The table lists the degree of spin polarisation near the Fermi level and density of states near the Fermi level of 9 crystals that contain germanium, calculated with PBE in GPAW. The structures are relaxed with PBEsol first and then used as they are. Unlike the other columns, the mean atomic mass follows from the formula rather than from the calculations.

| crystal | structure | degree of spin polarisation (%) | DOS within 0.2 eV of the Fermi level (states/eV per atom) | mean atomic mass (u) |
|---|---|---|---|---|
| FeCu2GeS4 | I-42m | 39.7 | 0.27 | 48 |
| VGaGeC | P3m1 | 17.6 | 0.60 | 51 |
| VNiSiGe | Pmn2_1 | 13.3 | 0.48 | 53 |
| Co3RuSi3Ge | R3 | 50.5 | 0.56 | 54 |
| Co2SiGe | P4/mmm | 5.7 | 0.54 | 55 |
| Co6GeSnC2 | P4/mmm | 2.4 | 0.85 | 57 |
| FeGe | P2_13 | 70.6 | 0.82 | 64 |
| Sr2Mn2SiGe | Pmm2 | 5.4 | 0.75 | 64 |
| CeLuMgGe2 | Cmmm | 64.8 | 1.33 | 97 |

FeGe tops the table in degree of spin polarisation near the Fermi level with 70.6 %. Co6GeSnC2 sits at the bottom with 2.4 %. We see no clear trend linking the mean atomic mass to the degree of spin polarisation near the Fermi level in these data. Co3RuSi3Ge and Co2SiGe have nearly the same mean atomic mass, 54 u and 55 u, but clearly different degrees of spin polarisation near the Fermi level, 50.5 % and 5.7 %.